**Crystals of space group Cmm2 that contain sulfur: density, volume per atom and lattice parameter b**

The following table gives calculated values of density, volume per atom and lattice parameter b for 14 crystals of space group Cmm2 that contain sulfur. All values were obtained with PBE in VASP.

```
crystal        density (g/cm³)  volume per atom (Å³)    b (Å)
Rb2K2SeS4                 2.51                33.486   9.5420
TaNbTl6Se4S4              6.43                31.371  11.6108
NbAu3Se2S2                6.84                27.484   8.7036
In5CuSe4S4                4.67                27.478   8.3055
MgCd3Se2S2                4.47                27.109   8.5053
Li3NbTe2S2                3.35                26.802   8.5798
Zn3CdTe2S2                4.99                26.095   8.4455
Zn6Cd2Te2SeS5             4.76                24.229   8.1906
MgZn2CdSe2S2              4.23                24.021   8.1656
SrZrAg2S4                 4.79                22.661   9.4805
Cu2AuAsSe2S2              5.90                21.865   7.9870
HfTiV2S8                  4.12                19.619   8.2888
Cu2Ag2SO                  5.66                19.130   7.6997
Zn3Cd3C2S2                5.67                18.196   8.1739
```

Within this set, the largest volume per atom belongs to Rb2K2SeS4 (33.486 Å³), while the smallest volume per atom is found for Zn3Cd3C2S2 (18.196 Å³). As a rule, though with some exceptions, the crystals with a larger lattice parameter b are also those with a larger volume per atom. SrZrAg2S4 departs from this trend. Its lattice parameter b is larger than that of In5CuSe4S4 (9.4805 Å against 8.3055 Å), yet its volume per atom is smaller (22.661 Å³ against 27.478 Å³). For Rb2K2SeS4 and SrZrAg2S4 the lattice parameter b is practically the same (9.5420 Å and 9.4805 Å), whereas the volume per atom is not (33.486 Å³ and 22.661 Å³). The mean volume per atom is 27.130 Å³ among the 8 crystals that contain selenium and 22.084 Å³ among those that do not.